**Computed mean nearest-neighbour distance and density for crystals that contain phosphorus**

For 10 crystals that contain phosphorus we calculated the mean nearest-neighbour distance and density with PET-MAD-S 1.6, using UPET. The results are collected in the table below. Do not count the mean atomic mass among the computed results. It is fixed by the formula.

| crystal | structure | mean nearest-neighbour distance (Å) | density (g/cm³) | mean atomic mass (u) |
|---|---|---|---|---|
| Pb4Bi2PN | Amm2 | 2.814 | 9.8 | 161 |
| Ga4Sb3P | Pmm2 | 2.517 | 5.3 | 84 |
| Hf2ZnGeP4 | I-4 | 2.430 | 5.6 | 77 |
| AlGaTlP3 | Imm2 | 2.415 | 4.8 | 66 |
| ScP2S4Br | P4/mmm | 2.401 | 2.8 | 39 |
| TiCrP | P-62m | 2.400 | 5.7 | 44 |
| AlGaAsP | Pmm2 | 2.398 | 3.9 | 51 |
| Ga4InP5 | Cm | 2.374 | 4.3 | 55 |
| Ga3AsPN | Cm | 2.119 | 5.2 | 55 |
| B4P3N | P-43m | 1.797 | 3.1 | 19 |

The highest density in the table belongs to Pb4Bi2PN, and the lowest density belongs to ScP2S4Br. In most rows, a higher mean atomic mass is paired with a higher density. Treat this as a tendency, not a rule. AlGaTlP3 and TiCrP go against this tendency. The mean atomic mass of AlGaTlP3 (66 u) is higher than that of TiCrP (44 u), yet its density (4.8 g/cm³) is lower than the density of TiCrP (5.7 g/cm³). Density equals mean atomic mass divided by volume per atom. The atoms of AlGaTlP3 are heavier than those of TiCrP, but they occupy 22.57 Å³ each against 12.72 Å³. The larger volume is enough to make AlGaTlP3 the less dense crystal.